A data brief on crystals of space group P2_1/m: mean nearest-neighbour distance and density of states near the Fermi level

For 9 crystals of space group P2_1/m, the mean nearest-neighbour distance and density of states near the Fermi level were calculated with r2SCAN, using the unnamed code, and are listed in the table.

<table>
<tr><th>crystal</th><th>mean nearest-neighbour distance (Å)</th><th>DOS within 0.2 eV of the Fermi level (states/eV per atom)</th></tr>
<tr><td>SiSn2C</td><td>2.0681</td><td>0.1</td></tr>
<tr><td>BaSb2</td><td>3.1257</td><td>0.1</td></tr>
<tr><td>CoPtSiGe</td><td>2.3473</td><td>0.2</td></tr>
<tr><td>ZrHfSi2</td><td>2.5885</td><td>0.2</td></tr>
<tr><td>FeNiB2</td><td>1.9426</td><td>0.3</td></tr>
<tr><td>Ti2BC</td><td>2.0146</td><td>0.4</td></tr>
<tr><td>TiNi</td><td>2.5182</td><td>0.5</td></tr>
<tr><td>Ti2CuRu</td><td>2.4973</td><td>0.8</td></tr>
<tr><td>TiW</td><td>2.7121</td><td>1.1</td></tr>
</table>

Knowing the mean nearest-neighbour distance of a crystal here says little about its density of states near the Fermi level. The largest mean nearest-neighbour distance in the table belongs to BaSb2, at 3.1257 Å, and the smallest to FeNiB2, at 1.9426 Å.